Here are 11 crystals that contain tellurium. The columns show minimum direct gaps. These are calculated values. The method is HSE06, and the program is VASP 6.6.1. The structures came from an earlier relaxation. That relaxation used PBE. The mean atomic mass is known from the formula alone. The calculations do not produce it.

```
crystal	minimum direct gap (eV)	mean atomic mass (u)
AgInTe2 (I-42d)	0.8	119
RuTe2 (Pa-3)	0.9	119
Pb3TeSeS (P3m1)	1.0	143
Pb5Te2S3 (I-4m2)	1.1	139
Pb2TeS (P3m1)	1.7	144
LiInTe2 (I-42d)	2.1	94
Na2Te (Pnma)	2.4	58
MoTe2O9 (Cmmm)	2.4	41
Mg3Te2Se (P3m1)	2.6	68
LiYTe2 (R3m)	2.8	88
La2TeO6 (R-3)	5.6	56
```

La2TeO6 has the largest minimum direct gap in the table, at 5.6 eV. AgInTe2 has the smallest, at 0.8 eV. The minimum direct gap and the mean atomic mass tend to move in opposite directions. A larger minimum direct gap usually comes with a lower mean atomic mass. Not every pair fits. Pb2TeS has the larger minimum direct gap, 1.7 eV compared with 0.8 eV for AgInTe2. Its mean atomic mass, 144 u, is higher than the 119 u of AgInTe2. The same kind of exception appears with LiYTe2 and MoTe2O9. LiYTe2 has the larger minimum direct gap of the two. It has 2.8 eV, and MoTe2O9 has 2.4 eV. The mean atomic mass of LiYTe2 is nonetheless higher. LiYTe2 has 88 u, and MoTe2O9 has 41 u. Group the crystals by whether they contain lead. The 3 that do average 1.3 eV in minimum direct gap. The others average 2.4 eV.